### Table of volume per atom and longitudinal speed of sound for crystals of space group F-43m

The table below lists the volume per atom and longitudinal speed of sound of 13 crystals of space group F-43m. All values were calculated with PET-MAD-S 1.6 in UPET 0.3.1.

| crystal | volume per atom (Å³) | longitudinal speed of sound (km/s) |
|---|---|---|
| CsRbPdCl6 | 29.15 | 2.511 |
| Ta4InTe4Se4 | 26.74 | 3.007 |
| Ta4AlTe4Se4 | 25.69 | 3.141 |
| MoTeS | 22.49 | 3.273 |
| LuYAuOs | 20.57 | 3.460 |
| GeSn14C | 31.60 | 3.504 |
| CaHfZnIr | 18.80 | 3.651 |
| Na2CdSi | 20.44 | 4.056 |
| YMgScOs | 20.38 | 4.280 |
| TiCu4Ir | 12.46 | 5.237 |
| Li2ZnAl | 14.74 | 5.781 |
| Zn4TeO7 | 13.13 | 5.907 |
| Zn4SO7 | 11.46 | 6.169 |

Crystals with a larger volume per atom mostly have a lower longitudinal speed of sound, though this is a tendency and not a strict rule. Compare GeSn14C with Ta4AlTe4Se4. Although GeSn14C has the larger volume per atom (31.60 Å³ versus 25.69 Å³), its longitudinal speed of sound of 3.504 km/s is higher than the 3.141 km/s of Ta4AlTe4Se4. If we separate out the 4 crystals that contain zinc, their mean volume per atom comes to 14.53 Å³, against 23.28 Å³ for the rest. The volume per atom ranges from 11.46 Å³ for Zn4SO7 to 31.60 Å³ for GeSn14C.

Keep in mind that these calculations say nothing about whether each crystal can be made. Some of them are known only from calculations.